**Results for crystals of two elements: volume per atom, maximum zone-centre phonon frequency without LO shift and density**

For 15 crystals of two elements, the volume per atom, maximum zone-centre phonon frequency without LO shift and density were calculated with MACE-MPA-0, using MACE 0.3.16. The results are given in the table below. Unlike the other columns, the mean atomic mass comes from the formula alone, not from the calculations.

```
crystal   structure  volume per atom (Å³)  mean atomic mass (u)  max. phonon at Γ, no LO shift (cm⁻¹)  density (g/cm³)
MgAl3          Cmmm                17.828                    26                                   288              2.5
Si7C5          P3m1                11.826                    21                                   716              3.0
TiSi2      fluorite                16.579                    35                                   286              3.5
Sn3P4         P-43m                25.765                    69                                   303              4.4
NaSb         P4/mmm                26.494                    72                                   163              4.5
TiN       rock salt                 9.527                    31                                   448              5.4
ErMg      CsCl type                26.657                    96                                   198              6.0
NbGa3        I4/mmm                15.773                    76                                   230              8.0
HfSe2        Pca2_1                23.053                   112                                   188              8.1
CoCu2          C2/m                11.704                    62                                   244              8.8
NiMo2      fluorite                15.733                    84                                   136              8.8
TaC        P6_3/mmc                13.124                    96                                   524             12.2
TaNi2        I4/mmm                13.384                    99                                   215             12.3
CrIr3    Cu3Au type                14.008                   157                                   183             18.6
Au3Pt2         R-3m                16.946                   196                                   141             19.2
```

The maximum zone-centre phonon frequency without LO shift and the mean atomic mass mostly move in opposite directions. A crystal with a higher maximum zone-centre phonon frequency without LO shift usually has a lower mean atomic mass. Compare TaC and CoCu2: the maximum zone-centre phonon frequency without LO shift is higher for TaC (524 cm⁻¹ as opposed to 244 cm⁻¹), yet the mean atomic mass of TaC is higher, at 96 u against 62 u.